### Table of mean nearest-neighbour distance and degree of spin polarisation near the Fermi level for crystals of space group P4/mmm

The table lists mean nearest-neighbour distance and degree of spin polarisation near the Fermi level for 7 crystals of space group P4/mmm. All values were calculated with PBEsol in Quantum ESPRESSO.

```
crystal    mean nearest-neighbour distance (Å)  degree of spin polarisation (%)
Fe2CoPt5                                 2.667                             23.0
SrCoPO2                                  2.211                             37.4
Sr2VCrO6                                 2.046                             39.4
Ba2NbFeO6                                2.138                             42.9
AlNi6Au                                  2.491                             46.8
ZnCoPb2O4                                2.032                             70.3
Ca2TiCoO6                                2.012                             88.4
```

Crystals with a larger mean nearest-neighbour distance mostly have a lower degree of spin polarisation near the Fermi level. Compare AlNi6Au with Sr2VCrO6. The mean nearest-neighbour distance is 2.491 Å for AlNi6Au and 2.046 Å for Sr2VCrO6, so it is larger for AlNi6Au. The degree of spin polarisation near the Fermi level is 46.8 % for AlNi6Au and 39.4 % for Sr2VCrO6, which is higher for AlNi6Au. The degree of spin polarisation near the Fermi level is highest for Ca2TiCoO6 (88.4 %) and lowest for Fe2CoPt5 (23.0 %).